### Calculated mean nearest-neighbour distance, formation energy and density of crystals of space group P4/mmm

For 11 crystals of space group P4/mmm, the table reports mean nearest-neighbour distance, formation energy and density as obtained from calculations with PBE. These calculations were carried out in VASP. Mean atomic masses are fixed by the composition. They do not depend on the calculations.

```
crystal    mean atomic mass (u)  mean nearest-neighbour distance (Å)  formation energy (eV/atom)  density (g/cm³)
InTlBi2                   184.3                                 3.47                       0.020             9.76
Cs2AuBiI6                 143.3                                 3.25                      -0.877             5.12
MnNi5Ir6                  125.1                                 2.60                      -0.002            16.25
SnPbSe2                   121.0                                 3.07                      -0.508             6.96
NaAuO                      78.7                                 2.17                      -0.712             7.95
Nb3Co12W                   73.1                                 2.54                      -0.152            10.24
CsTi2BiO6                  53.4                                 2.14                      -2.266             6.91
LiSbS2                     48.2                                 2.64                      -0.623             3.97
KScSn2O6                   41.7                                 2.18                      -1.813             5.24
Al2Cu                      39.2                                 2.52                      -0.031             3.98
MgCuO2                     30.0                                 2.11                      -1.613             5.21
```

Where the mean atomic mass is higher, the mean nearest-neighbour distance is usually larger as well. NaAuO runs against this tendency when compared with LiSbS2. Its mean atomic mass is higher, with 78.7 u as opposed to 48.2 u. Its mean nearest-neighbour distance, however, is smaller, with 2.17 Å as opposed to 2.64 Å. A further exception is CsTi2BiO6, which has a higher mean atomic mass than Al2Cu (53.4 u against 39.2 u). Its mean nearest-neighbour distance, however, is smaller, at 2.14 Å against 2.52 Å. Across the table, the mean nearest-neighbour distance is largest for InTlBi2 and smallest for MgCuO2. The two values are 3.47 Å and 2.11 Å. The densities here are likely slightly too low. PBE usually gives volumes a little larger than measured. Not every crystal considered here is known to be producible. Calculations of this type cannot decide that question, and some of the crystals exist only in theory.